Properties of elemental crystals: volume per atom, density of states near the Fermi level and Fermi velocity

The table below gives the volume per atom, density of states near the Fermi level and Fermi velocity of 15 elemental crystals, all calculated with HSE06 in the unnamed plane-wave code.

| crystal | structure | volume per atom (Å³) | DOS within 0.2 eV of the Fermi level (states/eV per atom) | mean Fermi velocity (×10⁵ m/s) |
|---|---|---|---|---|
| Rh | hcp | 13.5 | 1.280 | 4.98 |
| Nb | bcc | 17.7 | 1.257 | 6.68 |
| Rh | P6_3/mmc | 13.5 | 1.077 | 4.84 |
| Nb | hcp | 18.4 | 1.071 | 5.64 |
| Ti | Fddd | 17.2 | 1.046 | 3.22 |
| Ir | hcp | 14.0 | 0.919 | 6.76 |
| Nb | Fddd | 18.2 | 0.897 | 6.41 |
| V | Fddd | 13.3 | 0.879 | 5.06 |
| Rh | fcc | 13.5 | 0.877 | 8.12 |
| Ru | hcp | 13.2 | 0.637 | 8.12 |
| Ti | hcp | 17.2 | 0.564 | 4.21 |
| In | bcc | 27.0 | 0.441 | 15.79 |
| In | hcp | 26.9 | 0.422 | 15.25 |
| Ti | P6/mmm | 16.9 | 0.421 | 2.19 |
| Cu | hcp | 12.0 | 0.247 | 13.01 |

At one end of the range stands In (bcc), with a volume per atom of 27.0 Å³. At the other stands Cu, with 12.0 Å³. The values give no sign of a systematic link between the volume per atom and the Fermi velocity. A mean volume per atom of 13.5 Å³ is found for the 3 crystals that contain rhodium, and one of 17.7 Å³ for the remainder.